## Calculated volume per atom, density and formation energy of crystals of space group P3m1

Listed below are the calculated volume per atom, density and formation energy of 12 crystals of space group P3m1. The calculations were done with rev-vdW-DF2 in Quantum ESPRESSO.

| crystal | volume per atom (Å³) | density (g/cm³) | formation energy (eV/atom) |
|---|---|---|---|
| ZrHfSeS3 | 22.9 | 5.365 | -1.63 |
| TiTeSe | 24.3 | 5.787 | -0.95 |
| TiTa2Sn2Se10 | 23.6 | 6.728 | -0.64 |
| MgGe2SnS5 | 21.1 | 3.930 | -0.57 |
| YInGe2Te5 | 30.1 | 6.044 | -0.49 |
| W3MoTe4Se4 | 23.0 | 8.857 | -0.33 |
| GeBiSb3Te7 | 32.1 | 6.648 | -0.14 |
| W2Te3Se | 24.3 | 9.443 | -0.13 |
| Al2B4P3N3 | 12.0 | 2.684 | 0.00 |
| Al2B4Sb3N3 | 13.9 | 5.030 | 0.42 |
| SiGe7C8 | 12.9 | 5.085 | 0.66 |
| SiGe8C7 | 13.7 | 5.249 | 0.74 |

- Of all entries, GeBiSb3Te7 shows the largest volume per atom, at 32.1 Å³, while Al2B4P3N3 shows the smallest volume per atom, at 12.0 Å³.
- In most cases, a higher density goes together with a larger volume per atom.
- A comparison of W3MoTe4Se4 with YInGe2Te5 runs against this tendency: W3MoTe4Se4 has a higher density (8.857 g/cm³ against 6.044 g/cm³), and yet its volume per atom, 23.0 Å³, is smaller than the 30.1 Å³ of YInGe2Te5.
- The density is set by the mean atomic mass and the volume per atom: their ratio, in u per Å³, multiplied by 1.6605 gives g/cm³.
- The density hardly distinguishes TiTa2Sn2Se10 (6.728 g/cm³) from GeBiSb3Te7 (6.648 g/cm³), but the volume per atom does: 23.6 Å³ against 32.1 Å³.